Data set on point defects in crystals that contain tin, with gap between filled and empty levels and maximum shift of a host atom

Listed are 14 point defects in crystals that contain tin with their gap between filled and empty levels and maximum shift of a host atom, as calculated in VASP with rev-vdW-DF2.

| crystal | crystal structure | defect | gap between filled and empty levels (eV) | max. shift of a host atom (Å) |
|---|---|---|---|---|
| GeSn2Se6 | P-31m | Sn-on-Se antisite, cell of 27 atoms | 0.000 | 0.74 |
| Sn2SeS3 | P3m1 | Kr interstitial, cell of 25 atoms | 0.460 | 0.54 |
| SnSeS | P6_3mc | Sn vacancy, cell of 23 atoms | 0.471 | 1.11 |
| MgSnO2 | Pm | O vacancy (site 5 of 6), cell of 23 atoms | 0.000 | 0.48 |
| GeSn3Se4S4 | P-3m1 | Ge interstitial, cell of 37 atoms | 0.000 | 0.23 |
| MgSn3O4 | I4mm | Sn-on-Mg antisite, cell of 32 atoms | 1.176 | 0.06 |
| SnPbTeSe | P4/nmm | Pb-on-Te antisite, cell of 32 atoms | 0.000 | 0.09 |
| SnBiSbTe4 | R3m | Bi vacancy, cell of 27 atoms | 0.000 | 0.24 |
| SnPbO2 | P4/nmm | Pb-on-Sn antisite, cell of 32 atoms | 0.683 | 0.08 |
| SnICl | Pnma | Sn-on-Cl antisite, cell of 24 atoms | 0.000 | 0.40 |
| SnSb2Te4 | R-3m | Te-on-Sn antisite, cell of 28 atoms | 0.000 | 0.12 |
| PtSnS4 | P3m1 | Ar interstitial, cell of 25 atoms | 0.266 | 0.39 |
| MoSnS4 | P-6m2 | Sn interstitial, cell of 25 atoms | 0.000 | 0.67 |
| GeSnSe2 | Pmc2_1 | Ge interstitial, cell of 33 atoms | 0.019 | 1.19 |

The maximum shift of a host atom and the gap between filled and empty levels did not follow each other in any clear way here. A mean maximum shift of a host atom of 0.15 Å was found for the 3 crystals that contain tellurium, and of 0.54 Å for the others.